The following table contains calculated values of volume per atom, elastic constant C12, Young's modulus and elastic constant C11 for 21 crystals of space group P3m1. The calculations were carried out in the unnamed code with PBEsol.

```
crystal     volume per atom (Å³)  C12 (GPa)  Young's modulus (GPa)  C11 (GPa)
Ta2W2CN3                    10.4     201.40                  575.9      679.5
MgTiN2                      10.8     172.42                   93.2      311.8
ZrHfCN                      12.1     154.83                  384.5      478.1
HfNbN                       14.2     143.27                  300.2      406.1
V3WSi2C2                    11.5     140.37                  310.6      338.6
Ta2NbSiC4                   13.0     135.18                  206.0      337.6
ZrNbN                       14.6     133.74                  254.9      378.9
Ta3NbN2                     13.3     128.65                  334.1      457.3
Zr2TaSiC4                   14.0     115.49                  138.2      258.2
In2Ni2Au                    16.6     113.10                  117.5      186.0
Ti3NbAl2N2                  13.1      92.39                  293.9      321.1
AlGa3P2N2                   15.5      81.59                  137.5      170.6
Sc3GaAs4                    24.3      81.50                   24.3       84.4
Ti3VAl2N2                   12.5      76.47                  309.6      335.3
GaB3As4                     15.5      72.66                  189.8      210.1
Si3Sn                       23.3      52.52                  104.1      128.5
Si3Ge                       20.6      49.66                  144.1      176.7
Si7Ge5                      21.1      46.58                  141.0      168.6
Mg6Se5S                     25.5      41.71                   40.6       70.8
Ga3SbAs2                    24.6      40.35                   89.0      111.9
Cd2TeSe                     31.1      37.88                   38.1       65.1
```

The lowest elastic constant C12 in this set, 37.88 GPa, belongs to Cd2TeSe, and the highest elastic constant C12, 201.40 GPa, belongs to Ta2W2CN3. When the crystals are compared in pairs, the one with the higher elastic constant C12 usually has the smaller volume per atom. An exception to this tendency is formed by ZrNbN and Ti3VAl2N2. The elastic constant C12 of ZrNbN is higher (133.74 GPa against 76.47 GPa), yet its volume per atom (14.6 Å³) is larger than that of Ti3VAl2N2 (12.5 Å³). Clearly different values of volume per atom are obtained for AlGa3P2N2 (15.5 Å³) and Sc3GaAs4 (24.3 Å³), even though their elastic constant C12 is nearly the same (81.59 GPa and 81.50 GPa).